The workflow computed mean nearest-neighbour distance, density and formation energy for 10 crystals that contain tantalum. It used PBEsol as the method and VASP as the program. The results are collected in the following table. The mean atomic mass is not a calculated result. It follows directly from the chemical formula.

\begin{tabular}{lrrrr}
\hline
crystal & mean atomic mass (u) & mean nearest-neighbour distance (Å) & density (g/cm³) & formation energy (eV/atom) \\
\hline
TaV2Si3C6 (P3m1) & 36.6 & 1.918 & 5.43 & -0.024 \\
Ta3Al5 (P4/mmm) & 84.7 & 2.787 & 8.77 & -0.228 \\
HfTi3TaN5 (R3m) & 57.3 & 2.139 & 9.53 & -1.781 \\
LuTaO4 (Pc) & 70.0 & 1.958 & 9.65 & -3.285 \\
TaNb3Co12 (Pmm2) & 72.9 & 2.448 & 10.53 & -0.237 \\
Ta2NbVC4 (Pmm2) & 69.2 & 2.166 & 10.94 & -0.593 \\
TiTa2NbCo8 (P3m1) & 81.2 & 2.455 & 11.17 & -0.263 \\
Ta3B2C (Amm2) & 96.1 & 1.960 & 13.47 & -0.375 \\
Ta2InMo (Heusler) & 143.2 & 2.840 & 13.49 & 0.245 \\
TiTaNb2Re4 (P2\_1/m) & 144.9 & 2.698 & 15.45 & -0.222 \\
\hline
\end{tabular}

- The mean nearest-neighbour distance and the mean atomic mass mostly rise together. Where the mean nearest-neighbour distance is larger, the mean atomic mass is usually higher too.
- TaNb3Co12 and Ta3B2C are an example of an exception. Although the mean nearest-neighbour distance of TaNb3Co12 is larger, at 2.448 Å against 1.960 Å, its mean atomic mass is lower, at 72.9 u against 96.1 u.
- Another exception is HfTi3TaN5 compared with LuTaO4. HfTi3TaN5 has the larger mean nearest-neighbour distance, at 2.139 Å against 1.958 Å. Its mean atomic mass is nonetheless lower, at 57.3 u against 70.0 u.
- For Ta2InMo, the mean nearest-neighbour distance is 2.840 Å. No other crystal in the table reaches this value. At the other end, TaV2Si3C6 has the smallest mean nearest-neighbour distance, 1.918 Å.

These calculations do not show whether all of the crystals can be made. Some of them exist only on paper.